For 11 crystals with the cubic perovskite structure, the band gaps were calculated with HSE06@PBE, using GPAW 26.7.0, and the results are collected in the following table. All structures used here had been relaxed beforehand, with PBE. The column of mean atomic masses was derived from the formulas, not from the calculations.

```json
[
  {"crystal": "KMgF3", "band gap (eV)": 9.19, "mean atomic mass (u)": 24.08},
  {"crystal": "KZnF3", "band gap (eV)": 6.10, "mean atomic mass (u)": 32.29},
  {"crystal": "CaZrO3", "band gap (eV)": 5.20, "mean atomic mass (u)": 35.86},
  {"crystal": "CsSrI3", "band gap (eV)": 4.49, "mean atomic mass (u)": 120.25},
  {"crystal": "MgAgF3", "band gap (eV)": 4.09, "mean atomic mass (u)": 37.83},
  {"crystal": "LiTaO3", "band gap (eV)": 4.09, "mean atomic mass (u)": 47.18},
  {"crystal": "CsPbF3", "band gap (eV)": 3.97, "mean atomic mass (u)": 79.42},
  {"crystal": "RbPbCl3", "band gap (eV)": 2.77, "mean atomic mass (u)": 79.80},
  {"crystal": "RbPbBr3", "band gap (eV)": 2.35, "mean atomic mass (u)": 106.48},
  {"crystal": "RbSnCl3", "band gap (eV)": 1.39, "mean atomic mass (u)": 62.11},
  {"crystal": "KSnI3", "band gap (eV)": 0.88, "mean atomic mass (u)": 107.70}
]
```

Of the crystals listed, KMgF3 has the largest band gap (9.19 eV), while KSnI3 has the smallest band gap (0.88 eV). A tendency can be seen in the table: where the band gap is larger, the mean atomic mass is usually lower. The trend does not hold for CsSrI3 and RbSnCl3: although CsSrI3 has the larger band gap of the two (4.49 eV against 1.39 eV), its mean atomic mass of 120.25 u is higher than the 62.11 u of RbSnCl3.